## Status of the work function, mean nearest-neighbour distance and band gap calculations for films that contain oxygen

In this round I calculated work function, mean nearest-neighbour distance and band gap for 8 films that contain oxygen using SIESTA with PW91, and I list the values here.

| crystal | crystal structure | film | work function (eV) | mean nearest-neighbour distance (Å) | band gap (eV) |
|---|---|---|---|---|---|
| RuWO4(010) | Cmmm | 3.4 Å | 5.70 | 1.954 | 0.00 |
| CuRhO2(10-10) | R-3m | 5.4 Å | 4.99 | 1.872 | 0.00 |
| ZnCdO2(110) | P4/mmm | 6.8 Å | 4.55 | 2.191 | 0.00 |
| CuO(101) | P4_2/mmc | 5.1 Å | 5.75 | 1.870 | 0.00 |
| OsO2(001) | rutile | 8.0 Å | 3.87 | 1.916 | 0.00 |
| Li2NiAuO4(100) | I-4m2 | 8.6 Å | 4.98 | 1.989 | 0.00 |
| LaCuSbO(100) | P4/nmm | 8.2 Å | 2.81 | 2.431 | 0.00 |
| MnO2(100) | rutile | 11.1 Å | 6.79 | 1.867 | 0.00 |

The mean nearest-neighbour distance ranges from 1.867 Å for MnO2(100) to 2.431 Å for LaCuSbO(100). On the whole, a smaller work function is mostly found in the crystals whose mean nearest-neighbour distance is larger. The trend does not hold for Li2NiAuO4(100) and OsO2(001). Although the mean nearest-neighbour distance of Li2NiAuO4(100) is larger (1.989 Å compared with 1.916 Å), its work function of 4.98 eV is larger than the 3.87 eV of OsO2(001). The mean nearest-neighbour distance of CuRhO2(10-10), 1.872 Å, is close to that of MnO2(100), 1.867 Å. The work function is not, since I get 4.99 eV and 6.79 eV.